**Distance to the site's neighbours and density of states near the Fermi level in a set of point defects in crystals that contain silicon**

This table covers distance to the site's neighbours and density of states near the Fermi level for 7 point defects in crystals that contain silicon. The numbers come from calculations. They were run in VASP with r2SCAN.

| crystal | crystal structure | defect | mean distance to neighbours (Å) | DOS within 0.4 eV of the Fermi level (states/eV per atom) |
|---|---|---|---|---|
| MoSiC2 | P-4m2 | Nb-doped, cell of 32 atoms | 2.089 | 0.61 |
| Zr3Ti5Si8 | Pm | 10% Ag | 2.748 | 0.41 |
| PdPtSi2 | Pmc2_1 | 25% As, +2.4% biaxial strain in the (010) plane | 2.690 | 0.31 |
| ZrSi2 | Cmcm | Y-doped, cell of 30 atoms | 2.876 | 0.20 |
| Si5GeC4 | Cm | N-doped, cell of 30 atoms | 1.951 | 0.13 |
| WSi2 | I4/mmm | Pt-doped, cell of 48 atoms | 2.649 | 0.12 |
| Si3GeC2 | Imm2 | 10% P | 2.252 | 0.11 |

Compare the density of states near the Fermi level with the distance to the site's neighbours. No clear pattern appears.